Films with (110) faces that contain phosphorus, calculated band gap and electron affinity

Listed below are the band gap and electron affinity of 10 films with (110) faces that contain phosphorus. All values were obtained from calculations with r2SCAN in the unnamed plane-wave code.

| crystal | crystal structure | film | band gap (eV) | electron affinity (eV) |
|---|---|---|---|---|
| CdSiP2(110) | I-42d | 6.0 Å | 0.8 | 4.671 |
| CuP2(110) | P2_1/c | 3.5 Å | 0.4 | 4.553 |
| In5Sb3P2(110) | – | 12 Å, P at the surface | 0.5 | 4.529 |
| GaP(110) | zinc blende | 9.6 Å | 1.3 | 4.310 |
| Be5Sn5Sb4P6(110) | – | 10 Å, Sb at the surface | 0.6 | 4.172 |
| InP(110) | zinc blende | 16.6 Å | 1.3 | 4.061 |
| Li5Zn7Cu2P7(110) | – | 14 Å, Cu at the surface | 0.8 | 4.055 |
| GaAlP2(110) | Pmc2_1 | 10.0 Å | 1.9 | 3.796 |
| Li5Zn7In2P7(110) | – | 14 Å, In at the surface | 1.0 | 3.103 |
| LiZnP(110) | – | 14 Å, Li at the surface | 1.4 | 2.816 |

A larger electron affinity tends to go with a smaller band gap in this table. An exception is found in GaP(110) and Li5Zn7Cu2P7(110): GaP(110) has the larger electron affinity of the two (4.310 eV against 4.055 eV), yet its band gap is larger than that of Li5Zn7Cu2P7(110) (1.3 eV against 0.8 eV). The electron affinity ranges from 2.816 eV for LiZnP(110) to 4.671 eV for CdSiP2(110).